For this part of the report we calculated the lattice parameter a and minimum direct gap of 6 crystals of space group P-4m2 using PW91 in Quantum ESPRESSO, and the results are collected in the table.

| crystal | a (Å) | minimum direct gap (eV) |
|---|---|---|
| Ga2AsP | 3.9755 | 0.773 |
| LuNbO4 | 3.5519 | 2.127 |
| YTaO4 | 3.5836 | 2.872 |
| ZrHfO4 | 3.6057 | 4.347 |
| Cd2TeSe | 4.5367 | 0.346 |
| Na2LiInP2 | 4.2191 | 0.406 |

Crystals with a larger minimum direct gap mostly have a smaller lattice parameter a. ZrHfO4 and LuNbO4 depart from this pattern. The minimum direct gap is larger for ZrHfO4 (4.347 eV) than for LuNbO4 (2.127 eV), yet the lattice parameter a of ZrHfO4, at 3.6057 Å, is larger than the 3.5519 Å found for LuNbO4.

Looking at the lattice parameter a, the two ends are Cd2TeSe (4.5367 Å) and LuNbO4 (3.5519 Å). The 3 crystals that contain oxygen have a mean lattice parameter a of 3.5804 Å, compared with 4.2438 Å for the others.